This table holds the volume per atom, density and lattice parameter b that I calculated for 13 crystals of space group Pm that contain germanium. The calculations were done with PBEsol in CP2K 2026.2.

```
crystal        volume per atom (Å³)  density (g/cm³)  b (Å)
Si2GeSnO8                      9.49              5.5  2.904
Si5Ge3C4                      13.66              4.1  2.960
Hf2Ni2Si3Ge                   15.05              8.7  2.966
Ti2NiPtSi2Ge2                 15.04              7.6  3.016
Si5GeSn2C4                    15.16              4.5  3.019
ZrSiGeSnO8                    10.82              5.6  3.070
Ni3PtSi2Ge2                   13.46              8.8  3.487
Pd4Si3Ge                      15.12              8.0  3.509
Ti8Si5Ge3                     15.31              5.0  3.514
Ni2Pt2SiGe3                   14.69             10.6  3.613
Pt2Ir2SiGe3                   15.75             13.5  3.683
HfTa3Si2Ge2                   16.27             11.8  3.938
SiGe                          21.91              3.8  3.957
```

Sorting by volume per atom shows a tendency: the crystals with a larger volume per atom mostly have a larger lattice parameter b. This does not hold for Hf2Ni2Si3Ge and Ni3PtSi2Ge2. Although Hf2Ni2Si3Ge has the larger volume per atom (15.05 Å³ against 13.46 Å³), its lattice parameter b of 2.966 Å is smaller than that of Ni3PtSi2Ge2, 3.487 Å. I separated the 3 crystals that contain tin from the rest. Their mean volume per atom is 11.82 Å³, that of the rest 15.63 Å³. Some of these crystals exist only on paper, and calculations like these do not show whether they can all be made.